We calculated formation energy, net spin moment per atom outside the frozen 4f shells and volume per atom for 9 crystals of three elements. The method was PBE. The program was VASP 6.6.1. The results are listed below. Unlike the other columns, the mean atomic mass needs no calculation. It is fixed by the formula.

| crystal | structure | mean atomic mass (u) | formation energy (eV/atom) | net moment per atom, without frozen 4f (μB) | volume per atom (Å³) |
|---|---|---|---|---|---|
| Er2Ni2Sn | P4/mbm | 114.12 | -0.614 | 0.00 | 19.33 |
| TmFeGe | Pmc2_1 | 99.13 | -0.516 | 0.00 | 17.87 |
| ErFeAu4 | Pmma | 168.50 | -0.226 | 0.00 | 19.03 |
| Tb2InFe2 | C2/c | 108.87 | -0.105 | 0.52 | 20.78 |
| TbCoSi | Pnma | 81.98 | -0.709 | 0.00 | 16.69 |
| NdFe10W2 | Immm | 82.34 | 0.034 | 1.42 | 13.56 |
| Tm6Ni13Cu4 | Im-3m | 88.29 | -0.382 | 0.00 | 14.86 |
| Pr2Cr12P7 | Pm | 53.46 | -0.515 | 0.04 | 13.92 |
| Nd3Cr11B4 | Cmmm | 58.22 | 0.140 | 0.16 | 13.63 |

The formation energy ranges from -0.709 eV/atom for TbCoSi to 0.140 eV/atom for Nd3Cr11B4. The net spin moments per atom outside the frozen 4f shells mostly follow the formation energies. A crystal with a higher formation energy usually has a larger net spin moment per atom outside the frozen 4f shells. Compare ErFeAu4 with Pr2Cr12P7. The formation energy of ErFeAu4, -0.226 eV/atom, is higher than the -0.515 eV/atom of Pr2Cr12P7. The net spin moment per atom outside the frozen 4f shells of ErFeAu4, 0.00 μB, is smaller than the 0.04 μB of Pr2Cr12P7. This goes against the tendency. Volumes from PBE tend to be a little too large. As a result, densities tend to be a little too low.